Crystals of three elements: calculated minimum optical phonon frequency, formation energy and estimated Vickers hardness

I ran PBEsol calculations in Quantum ESPRESSO for 12 crystals of three elements, and the table gives the resulting minimum optical phonon frequency, formation energy and estimated Vickers hardness.

```
crystal,min. optical phonon at Γ (cm⁻¹),formation energy (eV/atom),estimated Vickers hardness (GPa)
Si2GeSn (Pmm2),72,0.0986,6.7
AlBAs2 (P3m1),78,0.0225,9.0
In6Sb5P (Pmm2),32,-0.0781,3.3
Ga2InSb3 (Imm2),43,-0.0992,4.0
Al4Sb3As (P3m1),40,-0.1655,4.5
Al6Sb5P (Pmm2),49,-0.1729,4.7
Al3Sb2As (I-4m2),60,-0.2037,4.8
GaAlAs2 (P3m1),60,-0.3653,6.0
Al2GaP3 (P3m1),80,-0.5204,7.3
Al4AsP3 (I-42m),120,-0.5408,6.7
B3PN2 (Imm2),358,-0.6303,37.9
Al4PN3 (Pm),152,-1.0558,12.4
```

The estimated Vickers hardness ranged from 3.3 GPa for In6Sb5P up to 37.9 GPa for B3PN2. There was a general tendency for a higher minimum optical phonon frequency to go with a higher estimated Vickers hardness. Al4AsP3 and AlBAs2 did not fit this. The minimum optical phonon frequency of Al4AsP3 was higher (120 cm⁻¹ against 78 cm⁻¹), but its estimated Vickers hardness was lower, 6.7 GPa against 9.0 GPa.